Below are 10 films that contain indium with their band gap, electron affinity and ionisation energy, each calculated in SIESTA using PBE+D3(BJ). All structures were relaxed with PBEsol before these calculations.

<table>
<tr><th>crystal</th><th>crystal structure</th><th>film</th><th>band gap (eV)</th><th>electron affinity (eV)</th><th>ionisation energy (eV)</th></tr>
<tr><td>In5Sb3P2(110)</td><td>–</td><td>12 Å, P at the surface</td><td>0.4</td><td>4.241</td><td>4.640</td></tr>
<tr><td>AlIn2Sb3(100)</td><td>I-4m2</td><td>4.5 Å</td><td>1.2</td><td>3.535</td><td>4.704</td></tr>
<tr><td>GaInSb2(11-20)</td><td>P3m1</td><td>6.7 Å</td><td>0.5</td><td>4.210</td><td>4.754</td></tr>
<tr><td>In6SbAs2P3(10-10)</td><td>P31m</td><td>12.8 Å</td><td>1.0</td><td>3.796</td><td>4.816</td></tr>
<tr><td>AlInCu2O4(10-10)</td><td>P-3m1</td><td>8.0 Å</td><td>0.5</td><td>4.344</td><td>4.866</td></tr>
<tr><td>GaIn4AsP4(010)</td><td>Cm</td><td>8.2 Å</td><td>1.3</td><td>3.765</td><td>5.053</td></tr>
<tr><td>Al2GaIn2As5(11-20)</td><td>R3m</td><td>8.3 Å</td><td>1.2</td><td>3.866</td><td>5.059</td></tr>
<tr><td>Ga2InP3(11-20)</td><td>P3m1</td><td>5.9 Å</td><td>0.5</td><td>4.699</td><td>5.188</td></tr>
<tr><td>GaInN2(11-20)</td><td>P3m1</td><td>8.4 Å</td><td>0.8</td><td>4.419</td><td>5.257</td></tr>
<tr><td>AlIn2P3(100)</td><td>Imm2</td><td>8.1 Å</td><td>1.4</td><td>3.834</td><td>5.259</td></tr>
</table>

A larger band gap mostly comes with a smaller electron affinity. Compare AlIn2P3(100) with AlIn2Sb3(100): the band gap of AlIn2P3(100) is larger at 1.4 eV (against 1.2 eV), but its electron affinity of 3.834 eV is larger than the 3.535 eV of AlIn2Sb3(100). Of all entries, AlIn2P3(100) has the largest band gap, 1.4 eV, and In5Sb3P2(110) the smallest, 0.4 eV.